# Crystals of space group R3m: volume per atom and band gap

The values below are calculated with r2SCAN-L in VASP 6.6.1 and cover the volume per atom and band gap of 19 crystals of space group R3m.

| crystal | volume per atom (Å³) | band gap (eV) |
|---|---|---|
| AlGaB2N4 | 8.427 | 3.0 |
| TaNbCN | 11.118 | 0.0 |
| HfTaCN | 11.475 | 0.0 |
| MgSc2O4 | 12.141 | 3.0 |
| Sc2ZnO4 | 12.314 | 2.9 |
| B5As4N | 12.330 | 0.0 |
| B5As4P | 13.358 | 1.3 |
| ZrHf2N2 | 14.075 | 0.0 |
| ZnBeS2 | 16.962 | 3.2 |
| CuCSN | 17.059 | 2.3 |
| Cu3AsSeS3 | 19.256 | 0.0 |
| MgS | 22.247 | 4.0 |
| AgCSN | 22.961 | 2.4 |
| ZnSnAsP | 24.078 | 0.2 |
| BaPH | 24.437 | 1.0 |
| MgSe | 25.930 | 3.2 |
| BaAsH | 26.016 | 0.9 |
| CdSnAsP | 27.420 | 0.0 |
| MgTe | 33.272 | 3.0 |

With 33.272 Å³, MgTe tops the table in volume per atom, and AlGaB2N4 comes last with 8.427 Å³. No consistent trend links the band gap to the volume per atom among the crystals listed.